For 7 films that contain carbon, the density of states near the Fermi level, surface energy and work function listed in the table are results of calculations carried out with ABINIT at the PBEsol level.

| crystal | crystal structure | film | DOS within 0.2 eV of the Fermi level (states/eV per atom) | surface energy (J/m²) | work function (eV) |
|---|---|---|---|---|---|
| TiC(001) | rock salt | 10.7 Å | 0.163 | 1.877 | 4.7 |
| Hf2TiC3(010) | Immm | 9.0 Å | 0.164 | 1.888 | 4.3 |
| K2Sn2TeC(11-20) | P3m1 | 5.7 Å | 0.246 | 0.086 | 2.1 |
| WSiC2(11-20) | P6_3mc | 4.6 Å | 0.332 | 2.222 | 4.8 |
| SiC(10-10) | NiAs type | 12.4 Å | 0.354 | 3.318 | 6.0 |
| TaC(001) | rock salt | 4.4 Å | 0.368 | 1.995 | 3.4 |
| Ti2SiC(100) | Imm2 | 7.3 Å | 0.966 | 2.306 | 4.1 |

The data suggest that the surface energy is generally higher in crystals whose density of states near the Fermi level is higher. One departure from the trend concerns K2Sn2TeC(11-20) and TiC(001). Although the density of states near the Fermi level of K2Sn2TeC(11-20) is higher, at 0.246 states/eV per atom compared with 0.163 states/eV per atom, its surface energy is lower, 0.086 J/m² against 1.877 J/m². A mean surface energy of 2.615 J/m² is found for the 3 crystals that contain silicon, whereas the others reach an average of 1.462 J/m². At one end of the range of surface energies stands SiC(10-10) with 3.318 J/m², at the other K2Sn2TeC(11-20) with 0.086 J/m².